Computed density of states near the Fermi level, maximum atomic spin moment and degree of spin polarisation near the Fermi level for crystals that contain cobalt

Below are 7 crystals that contain cobalt with their density of states near the Fermi level, maximum atomic spin moment and degree of spin polarisation near the Fermi level. We computed them with r2SCAN, using VASP. The structures were relaxed beforehand with PBEsol. The mean atomic mass was not computed. It is taken from each formula.

```
crystal             DOS within 0.2 eV of the Fermi level (states/eV per atom)  mean atomic mass (u)  max. spin moment of an atom (μB)  degree of spin polarisation (%)
TiCoBi2O6 (Fm-3m)                                                         0.4                    62                             2.735                            80.97
Fe2CoPd (P-6m2)                                                           0.9                    69                             2.996                            71.36
MnCo2Ni2Pt3 (P4mm)                                                        0.8                   109                             3.417                            54.63
Co2NiIr (P4/mmm)                                                          1.0                    92                             2.006                            48.39
Co3Ag3Sn2 (Pmm2)                                                          0.5                    92                             1.809                            44.21
AlCo4W (F-43m)                                                            1.0                    74                             1.379                            34.35
TaCo4Ir2W (Amm2)                                                          0.4                   123                             1.131                            18.51
```

Where the maximum atomic spin moment is larger, the degree of spin polarisation near the Fermi level is usually higher too. Compare MnCo2Ni2Pt3 and TiCoBi2O6. MnCo2Ni2Pt3 has a larger maximum atomic spin moment (3.417 μB, against 2.735 μB for TiCoBi2O6), but a lower degree of spin polarisation near the Fermi level (54.63 %, against 80.97 %). The degree of spin polarisation near the Fermi level is highest for TiCoBi2O6, with 80.97 %, and lowest for TaCo4Ir2W, with 18.51 %. Whether every crystal here can be made is not clear from these calculations. Some are hypothetical.